# Calculated band gap and shortest interatomic distance of crystals of space group Fm-3m

This table gives calculated values of the band gap and shortest interatomic distance for 10 crystals of space group Fm-3m. The calculations were carried out with r2SCAN in the unnamed code.

| crystal | band gap (eV) | shortest distance (Å) |
|---|---|---|
| NiSi2 | 0.0 | 2.333 |
| CoSi2 | 0.0 | 2.301 |
| WGe2 | 0.0 | 2.632 |
| Nb3Ru | 0.0 | 2.785 |
| Al2Cu | 0.0 | 2.483 |
| Cs3Bi | 0.8 | 4.056 |
| Cs2AgBiF6 | 3.2 | 2.257 |
| Mg2OsH6 | 3.8 | 1.683 |
| K2PtH6 | 4.4 | 1.640 |
| K2NaYF6 | 7.3 | 2.150 |

A larger band gap usually goes together with a smaller shortest interatomic distance in this table. Not every pair follows this rule. With 0.8 eV against 0.0 eV, Cs3Bi has a larger band gap than NiSi2, but its shortest interatomic distance is larger: 4.056 Å compared with 2.333 Å.